The table below lists the calculated gap between filled and empty levels and outward shift of the neighbours of 9 point defects in crystals that contain oxygen, obtained with WC in SIESTA 5.4.2.

| crystal | crystal structure | defect | gap between filled and empty levels (eV) | mean outward shift of neighbours (Å) |
|---|---|---|---|---|
| Ba2SrP2O8 | R-3m | Sr-on-Ba antisite, cell of 26 atoms | 5.4 | 0.0 |
| Mg3Zn2CdO6 | P3m1 | Zn-on-Mg antisite (site 2 of 3), cell of 36 atoms | 0.9 | 0.0 |
| Li2O | antifluorite | Li vacancy, cell of 23 atoms | 0.0 | 0.1 |
| TiSiO4 | F-43m | O vacancy, cell of 23 atoms | 2.7 | -0.2 |
| AlGa2InO6 | Cm | O vacancy (next to 1 Al and 2 Ga), cell of 29 atoms | 1.5 | -0.1 |
| GaCuO2 | P6_3/mmc | Cu vacancy, −1% biaxial strain in the (0001) plane, cell of 31 atoms | 0.0 | 0.0 |
| MgZn2O3 | C2/m | Zn vacancy (site 2 of 2), cell of 23 atoms | 0.0 | 0.1 |
| LaNbO4 | I4_1/a | La vacancy, cell of 23 atoms | 0.0 | 0.2 |
| SiSn3O8 | Cmmm | O vacancy (next to 3 Sn), cell of 23 atoms | 1.3 | -0.1 |

The gap between filled and empty levels and the outward shift of the neighbours tend to run counter to each other, with a larger gap between filled and empty levels generally accompanied by a smaller outward shift of the neighbours. The Sr-on-Ba antisite in Ba2SrP2O8 does not fit this tendency: its gap between filled and empty levels is larger than that of the O vacancy in SiSn3O8 (5.4 eV against 1.3 eV), yet its outward shift of the neighbours is larger (0.0 Å against -0.1 Å).